For 8 films with (010) faces, surface energy and mean nearest-neighbour distance were calculated with PBEsol in the unnamed code, and the table gives the results.

| crystal | crystal structure | film | surface energy (J/m²) | mean nearest-neighbour distance (Å) |
|---|---|---|---|---|
| K4HfCS6(010) | Imm2 | 11.3 Å | 0.219 | 2.3674 |
| ScWO4(010) | Cmmm | 10.4 Å | 0.684 | 1.9623 |
| AlIn2P3(010) | Imm2 | 6.1 Å | 0.791 | 2.4388 |
| NiPt5SiGe3(010) | Amm2 | 3.5 Å | 1.043 | 2.3178 |
| RuAs2(010) | Pnnm | 9.3 Å | 1.607 | 2.3946 |
| TaNbP2(010) | Pc | 18.7 Å | 2.545 | 2.4854 |
| TiPtSi(010) | Pnma | 7.6 Å | 2.555 | 2.4426 |
| TaW6(010) | Fmmm | 4.5 Å | 3.350 | 2.5971 |

The largest mean nearest-neighbour distance is that of TaW6(010), at 2.5971 Å, and the smallest is that of ScWO4(010), at 1.9623 Å. Broadly, surface energy rises with mean nearest-neighbour distance. An exception is K4HfCS6(010). Its mean nearest-neighbour distance, 2.3674 Å, is larger than that of ScWO4(010), 1.9623 Å, but its surface energy, 0.219 J/m², is lower than the 0.684 J/m² of ScWO4(010). AlIn2P3(010) and TiPtSi(010) have nearly the same mean nearest-neighbour distance, 2.4388 Å and 2.4426 Å, but clearly different surface energies, 0.791 J/m² and 2.555 J/m².